# Distance to the site's neighbours and change in volume per atom computed for point defects in crystals that contain zirconium

Below are the distance to the site's neighbours and change in volume per atom of 14 point defects in crystals that contain zirconium. The calculations used PBE+D3(BJ) as implemented in GPAW.

\begin{tabular}{lrrrr}
\hline
crystal & crystal structure & defect & mean distance to neighbours (Å) & change in volume (\%) \\
\hline
ZrSnTe4 & P-3m1 & 25\% Bi & 3.08 & -1.459 \\
ZrSeS & P3m1 & Bi-doped, cell of 27 atoms & 3.07 & 0.510 \\
ZrHfSnSe6 & P3m1 & Bi-doped, cell of 36 atoms & 3.03 & 0.497 \\
ZrHf3Se8 & P-3m1 & 12.5\% I & 2.94 & 2.377 \\
ZrSn3Se4S4 & P3m1 & Sb-doped, cell of 36 atoms & 2.92 & 1.153 \\
ZrHfTeSe3 & Pm & In-doped, cell of 24 atoms & 2.80 & 0.645 \\
ZrSe2 & CdI2 type & 25\% In, +1\% biaxial strain in the (0001) plane & 2.76 & -1.165 \\
ZrSnSe4 & P2/m & In-doped, −3\% biaxial strain in the (100) plane, cell of 24 atoms & 2.75 & -0.494 \\
ZrHf2Se3S3 & P3m1 & Y-doped, cell of 36 atoms & 2.72 & 0.238 \\
ZrWSe2S2 & P3m1 & 12.5\% Cl & 2.61 & 0.031 \\
ZrTeSe & P-6m2 & 25\% As & 2.59 & -3.472 \\
ZrTiS4 & P-3m1 & P-doped, cell of 24 atoms & 2.58 & -1.896 \\
ZrSnSe3S & P3m1 & P-doped, cell of 24 atoms & 2.57 & -2.129 \\
ZrSnSe2S2 & P3m1 & Ga-doped, cell of 24 atoms & 2.51 & -3.592 \\
\hline
\end{tabular}

ZrHf3Se8 with 12.5% I has the largest change in volume per atom in the table, 2.377 %, and Ga-doped ZrSnSe2S2 has the smallest change in volume per atom, -3.592 %. Crystals with a larger change in volume per atom mostly have a larger distance to the site's neighbours as well. In-doped ZrHfTeSe3 and ZrSnTe4 with 25% Bi go against this tendency. In-doped ZrHfTeSe3 has the larger change in volume per atom (0.645 % against -1.459 %), yet its distance to the site's neighbours is smaller: 2.80 Å against 3.08 Å.